Crystals of space group P-4m2 that contain arsenic, band gaps

Calculated values, PBE in CP2K: band gaps for 6 crystals of space group P-4m2 that contain arsenic, one row per crystal. Before these runs, the structures were relaxed with PBEsol. Mean atomic masses follow from the formulas alone.

| crystal | band gap (eV) | mean atomic mass (u) |
|---|---|---|
| Mn2AgAuAs2 | 0.000 | 94 |
| Mn2AgPdAs2 | 0.000 | 79 |
| Mn2CuAgAs2 | 0.000 | 72 |
| Ga3AlAs4 | 0.691 | 67 |
| Ga2AsP | 1.062 | 61 |
| Al2AsP | 1.252 | 40 |

I see a tendency for the band gap to be smaller where the mean atomic mass is higher. Taking only the 3 crystals that contain silver, I get a mean band gap of 0.000 eV. The others give 1.002 eV.